Here we collect 7 crystals of space group R32 and list their density, lattice parameter c and heat capacity at 300 K. All values were calculated with PET-OMAD-S, using UPET.

| crystal | density (g/cm³) | c (Å) | isobaric heat capacity at 300 K (J/(K·mol of atoms)) |
|---|---|---|---|
| TaW2N3 | 15.89 | 8.620 | 20.23 |
| TaNb2N3 | 10.61 | 8.579 | 19.03 |
| TaV2N3 | 9.77 | 8.138 | 17.85 |
| Mo3PC2 | 8.19 | 8.876 | 19.30 |
| Mo3P2C | 7.81 | 9.209 | 20.48 |
| Ni3Se2 | 7.65 | 7.112 | 23.57 |
| Ni3S2 | 6.22 | 6.995 | 22.32 |

The highest heat capacity at 300 K in the table belongs to Ni3Se2, at 23.57 J/(K·mol of atoms), and the lowest to TaV2N3, at 17.85 J/(K·mol of atoms). Compare density and heat capacity at 300 K and you find that the higher the density, the lower the heat capacity at 300 K, in most but not all cases. TaW2N3 and TaV2N3 run against this: TaW2N3 has the higher density (15.89 g/cm³ against 9.77 g/cm³), yet its heat capacity at 300 K is higher (20.23 J/(K·mol of atoms) against 17.85 J/(K·mol of atoms)). Averaged over the 3 crystals that contain tantalum, the heat capacity at 300 K is 19.04 J/(K·mol of atoms), compared with 21.42 J/(K·mol of atoms) for the remaining ones.